### Calculated bulk modulus, mean nearest-neighbour distance and Young's modulus of crystals of four elements

Set: 9 crystals of four elements. Quantities: bulk modulus, mean nearest-neighbour distance and Young's modulus. Source: SevenNet-0 calculations in SevenNet. The mean atomic mass is not a calculated result. It follows from the formula.

```
crystal     structure  bulk modulus (GPa)  mean atomic mass (u)  mean nearest-neighbour distance (Å)  Young's modulus (GPa)
Ba2ScTaO6      P4/mmm               139.6                    60                                 2.19                  216.2
Ag2Au2SeS        Amm2                30.3                   120                                 2.48                   25.1
Zn2PbTe2Se         Cm                26.5                   112                                 2.66                   21.6
Li2VCoS4         C2/m                54.4                    31                                 2.39                   59.3
BaSrPb2O6        Cmmm               100.6                    74                                 2.30                  128.8
Zn6CdHgSe8         Cm                52.1                    84                                 2.51                   48.4
ZrHfPb2O6      P4/mmm               161.9                    78                                 2.25                  192.9
YSc2In2N5          Cm               161.2                    48                                 2.29                  208.2
MnCr4FeS8       F-43m                43.9                    41                                 2.35                   60.3
```

The bulk modulus is highest for ZrHfPb2O6 and lowest for Zn2PbTe2Se. The two values are 161.9 GPa and 26.5 GPa. A higher Young's modulus usually goes with a higher bulk modulus in this table.

Not all pairs follow the trend. Ba2ScTaO6 has a higher Young's modulus than ZrHfPb2O6 (216.2 GPa vs. 192.9 GPa). Its bulk modulus is lower, though: 139.6 GPa vs. 161.9 GPa. Among the 3 crystals that contain selenium, the mean bulk modulus is 36.3 GPa. Among the others it is 110.3 GPa.